Table of lattice parameter a and Debye temperature for crystals of space group I-42d that contain arsenic

The table below lists the lattice parameter a and Debye temperature of 6 crystals of space group I-42d that contain arsenic, calculated with PBEsol in VASP.

| crystal | a (Å) | elastic Debye temperature (K) |
|---|---|---|
| SrSiAs2 | 7.11 | 244 |
| CdGeAs2 | 5.95 | 258 |
| MgSiAs2 | 5.94 | 320 |
| ZnSiAs2 | 5.60 | 365 |
| BeSnAs2 | 5.59 | 336 |
| Al2AsP | 5.58 | 443 |

Of all the crystals listed, SrSiAs2 comes out with the largest lattice parameter a (7.11 Å), while Al2AsP has the smallest (5.58 Å). In general, where the lattice parameter a is larger, the Debye temperature is lower, with some exceptions. It does not hold for ZnSiAs2 and BeSnAs2. Here the crystal with the larger lattice parameter a, ZnSiAs2 (5.60 Å against 5.59 Å), is also the one whose Debye temperature is higher (365 K against 336 K). On average, the lattice parameter a comes to 6.22 Å for the 3 crystals that contain silicon and to 5.71 Å for the remaining ones. BeSnAs2 and Al2AsP have nearly the same lattice parameter a (5.59 Å and 5.58 Å) but clearly different Debye temperatures (336 K and 443 K).